We calculated the maximum zone-centre phonon frequency without LO shift, minimum optical phonon frequency and Young's modulus of 15 crystals of space group Cm. The method was MACE-MPA-0, and the program was MACE 0.3.16. The results fill the table below.

| crystal | max. phonon at Γ, no LO shift (cm⁻¹) | min. optical phonon at Γ (cm⁻¹) | Young's modulus (GPa) |
|---|---|---|---|
| TaV2N3 | 449.74 | 136.9 | 306 |
| MoSi3C4 | 788.05 | 107.8 | 259 |
| Sc4TiPN4 | 491.95 | 107.5 | 249 |
| TiTa5N3 | 572.16 | 98.5 | 286 |
| Y2SiGeO7 | 957.41 | 98.3 | 133 |
| Al6SbN5 | 739.76 | 80.5 | 127 |
| TaCrWAsP2 | 310.89 | 79.4 | 263 |
| Zn6Al3GaO12 | 741.36 | 64.4 | 144 |
| Zn4CdO5 | 510.99 | 63.8 | 94 |
| YGaN2 | 618.23 | 59.7 | 96 |
| Al4In2As5P | 398.47 | 52.7 | 79 |
| Ga6Sb5As | 221.10 | 45.9 | 66 |
| MgHgS2 | 312.78 | 27.7 | 46 |
| Zr2V2SeS7 | 346.54 | 23.8 | 51 |
| Pt8Si7Ge | 370.74 | 19.5 | 170 |

- The Young's modulus ranges from 46 GPa for MgHgS2 up to 306 GPa for TaV2N3.
- As a rule, the minimum optical phonon frequency goes up with the Young's modulus. It is a tendency, not a law.
- Not every crystal fits. Pt8Si7Ge has a higher Young's modulus than Zn4CdO5, 170 GPa against 94 GPa. Yet its minimum optical phonon frequency is lower, 19.5 cm⁻¹ against 63.8 cm⁻¹.
- On average, the Young's modulus is 285 GPa for the 3 crystals that contain tantalum, and 126 GPa for the others.